# Table of static permittivity and formation energy for crystals that contain sulfur

The table below lists 17 crystals that contain sulfur. For each crystal it gives the static permittivity and formation energy. All values were calculated with PBE in VASP.

<table>
<tr><th>crystal</th><th>structure</th><th>static relative permittivity</th><th>formation energy (eV/atom)</th></tr>
<tr><td>CuSbSO</td><td>R3m</td><td>22.27</td><td>−0.52</td></tr>
<tr><td>TaCu3Se2S2</td><td>Cmm2</td><td>6.71</td><td>−0.58</td></tr>
<tr><td>MgZnIn4S8</td><td>F-43m</td><td>13.82</td><td>−0.71</td></tr>
<tr><td>MgZn6CdS8</td><td>P-42m</td><td>9.15</td><td>−0.85</td></tr>
<tr><td>Al3GaS6</td><td>R3</td><td>18.73</td><td>−0.89</td></tr>
<tr><td>MgZn3S4</td><td>P-43m</td><td>8.67</td><td>−0.95</td></tr>
<tr><td>CaZn3S4</td><td>Amm2</td><td>8.99</td><td>−0.99</td></tr>
<tr><td>MgCdS2</td><td>P3m1</td><td>8.11</td><td>−1.02</td></tr>
<tr><td>CaZnCdS3</td><td>P3m1</td><td>9.54</td><td>−1.04</td></tr>
<tr><td>MgAl2S4</td><td>spinel</td><td>10.72</td><td>−1.18</td></tr>
<tr><td>LaBiS3</td><td>P3m1</td><td>35.90</td><td>−1.20</td></tr>
<tr><td>Li4GeS3O</td><td>Cmc2_1</td><td>11.07</td><td>−1.23</td></tr>
<tr><td>Mg3ZnS4</td><td>P-43m</td><td>7.35</td><td>−1.26</td></tr>
<tr><td>CsLiSO4</td><td>P6_3</td><td>6.05</td><td>−1.92</td></tr>
<tr><td>CaLu2S4</td><td>spinel</td><td>12.61</td><td>−2.06</td></tr>
<tr><td>LaCuSO</td><td>P4/nmm</td><td>24.95</td><td>−2.07</td></tr>
<tr><td>BaS</td><td>rock salt</td><td>14.89</td><td>−2.12</td></tr>
</table>

Sorting the crystals by formation energy does not sort them by static permittivity. No clear link between the two appears here. Look at CaLu2S4 and LaCuSO. They nearly share the same formation energy: −2.06 eV/atom against −2.07 eV/atom. But the static permittivity of CaLu2S4 is 12.61, while that of LaCuSO is 24.95. Keep one limit in mind. These calculations do not show whether all of these crystals can be made. Some are known only on paper.